Crystals of four elements: calculated band gap, effective hole mass and effective electron mass

This table covers 8 crystals of four elements. The columns give band gap, effective hole mass and effective electron mass, calculated with r2SCAN+D3(BJ) using the unnamed plane-wave code. The geometries used here were relaxed with PBE+D3(BJ) first. The mean atomic mass is not a result of the calculations. It follows from the formula.

```
crystal      structure  band gap (eV)  hole mass (mₑ)  electron mass (mₑ)  mean atomic mass (u)
LiSiH3O3        Pna2_1           5.16             3.0               1.134                    11
Ga2In2TeSe3        R3m           0.31             0.4               0.084                    92
SrHgPBr           Pmm2           0.66             0.9               0.288                   100
In6TeSe2S3          Cm           0.78             0.2               0.127                    89
Bi3SbTe5Se          Cm           0.37             0.1               0.125                   147
ZrHfSn2S8           Pm           1.14             0.6               0.767                    64
LiGeH3O3        Pna2_1           4.01             2.9               1.001                    16
CaMg2HgO4          R3m           1.62             1.4               0.428                    44
```

The effective electron mass ranges from 0.084 mₑ for Ga2In2TeSe3 to 1.134 mₑ for LiSiH3O3. The effective electron mass and the band gap tend to rise together. One exception involves SrHgPBr and In6TeSe2S3. Of the two, SrHgPBr has the larger effective electron mass, 0.288 mₑ to 0.127 mₑ. Its band gap, at 0.66 eV, is smaller than the 0.78 eV of In6TeSe2S3.